### Calculated net spin moments per atom of crystals that contain chromium

This table lists the net spin moments per atom of 18 crystals that contain chromium, calculated with r2SCAN in VASP 6.6.1. The crystal structures were relaxed with PBE+U before these calculations. The mean atomic mass column comes straight from the chemical formula, not from the calculations.

| crystal | mean atomic mass (u) | net moment per atom (μB) |
|---|---|---|
| Sr2CrWO6 (Fmmm) | 50.71 | 0.000 |
| CsCrAgF6 (Imma) | 45.20 | 0.000 |
| Rb2K2Cr2O5 (P2_1/c) | 39.37 | 0.545 |
| Sr5Cr4MoO15 (P1) | 39.28 | 0.001 |
| Nb2CrO6 (P4_2/mnm) | 37.09 | 0.445 |
| Sr2MnCr3O8 (P2_1) | 36.73 | 0.929 |
| Cs2Ti4Cr2O13 (C2/m) | 36.63 | 0.190 |
| RbCrNiF6 (Imma) | 34.46 | 0.000 |
| Na3Cr6Ag2O12 (P-1) | 34.29 | 0.739 |
| RbCrFeF6 (Imma) | 34.14 | 0.000 |
| NaCrCdF6 (P-31c) | 33.49 | 0.333 |
| K3CrGe2O7 (C2/c) | 32.81 | 0.000 |
| VCr2GaO6 (C2) | 32.07 | 0.000 |
| Cr4GeO8 (C2/m) | 31.43 | 0.923 |
| CrAgSi2O6 (C2/c) | 31.20 | 0.300 |
| MgZnCrO4 (P4_322) | 29.38 | 0.286 |
| Na5Cr5Fe2O12 (C2) | 28.28 | 0.129 |
| Na4CrCuF8 (P4/mmm) | 25.68 | 0.318 |

There is no clear connection between the net spin moment per atom and the mean atomic mass for these crystals.